**Calculated minimum direct gap, transverse speed of sound and formation energy of crystals of four elements**

The table below lists the minimum direct gap, transverse speed of sound and formation energy of 11 crystals of four elements, all calculated with PBE in CP2K 2026.2.

```
crystal                minimum direct gap (eV)  transverse speed of sound (km/s)  formation energy (eV/atom)
Sr2ZrTiO6 (Fm-3m)                          2.3                               4.3                       -3.21
Mg2ZrGeO6 (R3)                             3.6                               4.0                       -2.50
HfSi2SnO8 (Immm)                           2.2                               4.4                       -2.36
K2AlAgCl6 (Fm-3m)                          2.2                               1.9                       -1.56
K2LaScTe4 (C2/m)                           1.2                               1.9                       -1.38
CsPbI2Cl (Pmmm)                            2.4                               0.9                       -1.29
Cs2AgAsCl6 (Fm-3m)                         2.3                               1.6                       -1.28
GaInCu2O4 (P-3m1)                          0.8                               2.6                       -1.14
CsGeI2Cl (Pmmm)                            2.0                               1.5                       -1.09
BaCa2AsP (P4mm)                            1.8                               1.8                       -1.07
GaAuAsCl (I2_12_12_1)                      0.5                               1.6                       -0.31
```

There is a tendency, rather than a strict rule, for a higher transverse speed of sound to accompany a lower formation energy. The trend does not hold for BaCa2AsP and CsPbI2Cl. Although the transverse speed of sound of BaCa2AsP is higher (1.8 km/s against 0.9 km/s), its formation energy of -1.07 eV/atom is higher than the -1.29 eV/atom of CsPbI2Cl. Of the crystals listed, HfSi2SnO8 has the highest transverse speed of sound (4.4 km/s) and CsPbI2Cl the lowest (0.9 km/s).